Calculated volume per atom, formation energy, band gap on the k-point mesh and maximum atomic spin moment of crystals that contain bismuth

The following data cover 15 crystals that contain bismuth. Their volume per atom, formation energy, band gap on the k-point mesh and maximum atomic spin moment were calculated with PBE+U, using VASP 6.6.1. Gaps under 0.1 eV are given as zero.

```
crystal      structure  volume per atom (Å³)  formation energy (eV/atom)  gap on the k-point mesh (eV)  max. spin moment of an atom (μB)
Ti2V2Bi2O11         P1                 12.51                       -2.60                           1.3                               1.1
CoBi2O6             P1                 13.05                       -1.34                           0.0                               3.0
Cr2FeBiO8        P-3m1                 14.74                       -1.62                           0.0                               3.7
CrBiSbO5           P-1                 14.33                       -1.85                           0.9                               2.9
NbVBi3O9          P2_1                 13.80                       -2.22                           1.7                               1.0
EuPt5Bi            R-3                 19.76                       -0.47                           0.0                               6.7
Li2Co3BiO8        R-3m                 10.51                       -1.59                           1.1                               0.0
Mg2CrBiO6         Cmcm                 13.73                       -2.28                           0.7                               1.0
Mn2FeBi3O9        C2/m                 12.68                       -1.73                           0.0                               4.3
Ta2MnBi2O9      Cmc2_1                 13.43                       -2.61                           2.9                               4.6
Mn7BiO12            Cm                 10.95                       -1.94                           0.0                               4.0
Mn2Fe2Bi2O9     P2_1/c                 14.46                       -1.78                           1.2                               4.2
TiCoBi2O6         C2/c                 12.75                       -2.11                           2.3                               2.7
Co3Bi4O6F6          P1                 15.15                       -2.03                           2.5                               2.8
VAgBiO4         P4_322                 14.87                       -1.60                           0.3                               1.0
```

Crystals with a higher formation energy tend to have a smaller band gap on the k-point mesh. One departure from the tendency involves Li2Co3BiO8 and Mn7BiO12. Although Li2Co3BiO8 has the higher formation energy of the two, at -1.59 eV/atom against -1.94 eV/atom, its band gap on the k-point mesh of 1.1 eV is larger than the 0.0 eV of Mn7BiO12.

The formation energy of Ti2V2Bi2O11, -2.60 eV/atom, is close to that of Ta2MnBi2O9, -2.61 eV/atom. Their band gaps on the k-point mesh, however, are 1.3 eV and 2.9 eV. Of the crystals listed, EuPt5Bi has the highest formation energy (-0.47 eV/atom) and Ta2MnBi2O9 the lowest formation energy (-2.61 eV/atom).